# Crystals of space group I4_1/amd compared by density and volume per atom

Calculated with PBE in VASP 6.6.1, the density and volume per atom of 14 crystals of space group I4_1/amd are collected in the table below.

\begin{tabular}{lrr}
\hline
crystal & density (g/cm³) & volume per atom (Å³) \\
\hline
Ru & 10.8 & 15.5 \\
Al2Co & 4.1 & 15.4 \\
Rh & 11.0 & 15.6 \\
Br & 4.2 & 31.7 \\
Nb & 8.1 & 19.2 \\
Ni & 8.2 & 11.8 \\
Pd & 10.5 & 16.9 \\
TaAs3 & 6.9 & 24.3 \\
SnC2 & 4.4 & 17.9 \\
Sr & 2.6 & 55.6 \\
Hf & 12.8 & 23.2 \\
BiTe2 & 5.5 & 46.4 \\
Be & 1.6 & 9.4 \\
DyAgH2 & 8.6 & 13.1 \\
\hline
\end{tabular}

At the top of the density range sits Hf with 12.8 g/cm³. At the bottom is Be with 1.6 g/cm³. There is no evident trend linking volume per atom to density in the data below. Mean atomic mass divided by volume per atom gives the density. The conversion factor from u/Å³ to g/cm³ is 1.6605.